Listed here are 16 films with (10-10) faces with their surface energy and work function. These are calculated values, obtained with PBE in CP2K, not measurements.

| crystal | crystal structure | film | surface energy (J/m²) | work function (eV) |
|---|---|---|---|---|
| Pt(10-10) | hcp | 7.2 Å | 1.40 | 5.7 |
| InCuO2(10-10) | R-3m | 5.8 Å | 1.15 | 5.6 |
| B6As2PN3(10-10) | P31m | 4.5 Å | -0.18 | 5.3 |
| MoN(10-10) | P6_3/mmc | 9.9 Å | 1.98 | 4.7 |
| MoC(10-10) | NiAs type | 7.5 Å | 2.22 | 4.7 |
| VMoAs2(10-10) | P-3m1 | 8.6 Å | 1.34 | 4.6 |
| Nb2AlC(10-10) | P6_3/mmc | 5.4 Å | 2.56 | 4.4 |
| Ta2NbO6(10-10) | P-3m1 | 6.3 Å | 0.42 | 4.3 |
| TaMoN2(10-10) | P-3m1 | 10.0 Å | 2.01 | 4.3 |
| RhBi(10-10) | NiAs type | 7.2 Å | 0.81 | 4.2 |
| Hf(10-10) | hcp | 8.3 Å | 1.90 | 3.9 |
| Hf2S(10-10) | P6_3/mmc | 8.8 Å | 2.09 | 3.9 |
| RuMoP(10-10) | P-62m | 10.5 Å | 2.50 | 3.8 |
| InTl(10-10) | R-3m | 5.0 Å | 0.32 | 3.8 |
| YSc2N3(10-10) | P-3m1 | 8.5 Å | 2.87 | 3.6 |
| LuTe(10-10) | NiAs type | 10.4 Å | 0.54 | 3.4 |

Among these crystals the surface energy is highest for YSc2N3(10-10) and lowest for B6As2PN3(10-10), with values of 2.87 J/m² and -0.18 J/m². Knowing the work function of a crystal here tells one little about its surface energy.